Here are the calculated minimum direct gap and effective electron mass for 9 crystals that contain indium, obtained with MS2 in GPAW. Before these calculations, the structures were relaxed with PBE, a different method. The mean atomic masses are taken from the formulas and were not calculated.

| crystal | structure | mean atomic mass (u) | minimum direct gap (eV) | electron mass (mₑ) |
|---|---|---|---|---|
| LiInO2 | R-3m | 38.44 | 2.6 | 0.320 |
| AlGaIn2O6 | P-6m2 | 42.23 | 2.1 | 0.221 |
| In2Ge2O7 | Fd-3m | 44.26 | 1.4 | 0.168 |
| Li4InAg3S4 | P-43m | 49.54 | 1.2 | 0.691 |
| Al3InAs2P2 | Pm | 50.94 | 1.4 | 0.336 |
| InCu7O4 | C2/m | 51.97 | 0.6 | 0.195 |
| GaIn3S6 | R3 | 60.65 | 0.8 | 0.084 |
| Ga4In4As3P5 | Cm | 69.86 | 0.7 | 0.060 |
| AlIn2As2P | Cm | 72.91 | 0.9 | 0.069 |

- Li4InAg3S4 has the largest effective electron mass in the table (0.691 mₑ). The smallest effective electron mass belongs to Ga4In4As3P5 (0.060 mₑ).
- Crystals with a larger effective electron mass mostly have a lower mean atomic mass, though not without exceptions.
- Not every pair follows the tendency. Li4InAg3S4 has a larger effective electron mass than LiInO2 (0.691 mₑ against 0.320 mₑ), yet its mean atomic mass of 49.54 u is higher than the 38.44 u of LiInO2.
- The mean effective electron mass is 0.122 mₑ for the 3 crystals that contain gallium and 0.296 mₑ for the remainder.